Surface energy and band gap of films with (10-10) faces

We consider 7 films with (10-10) faces. Their surface energy and band gap were calculated at the r2SCAN level with GPAW and are listed in the table.

| crystal | crystal structure | film | surface energy (J/m²) | band gap (eV) |
|---|---|---|---|---|
| CdTe(10-10) | wurtzite | 15.9 Å | 0.25 | 1.55 |
| ZrTi2N3(10-10) | P-3m1 | 8.0 Å | 2.66 | 0.00 |
| HgS(10-10) | wurtzite | 10.8 Å | 0.22 | 0.75 |
| ZrAlNi(10-10) | P-62m | 17.8 Å | 2.28 | 0.00 |
| HgSe(10-10) | P3_121 | 13.5 Å | 0.33 | 1.37 |
| LiAgCl2(10-10) | R-3m | 5.4 Å | 0.29 | 2.87 |
| Al5Mo(10-10) | P6_322 | 12.7 Å | 2.05 | 0.00 |

The surface energy and the band gap broadly move in opposite directions: a higher surface energy usually goes with a smaller band gap. An example that departs from the trend is LiAgCl2(10-10). Its surface energy of 0.29 J/m² lies above the 0.22 J/m² of HgS(10-10), yet its band gap is larger: 2.87 eV against 0.75 eV. Of all entries, ZrTi2N3(10-10) shows the highest surface energy and HgS(10-10) the lowest, at 2.66 J/m² and 0.22 J/m² respectively.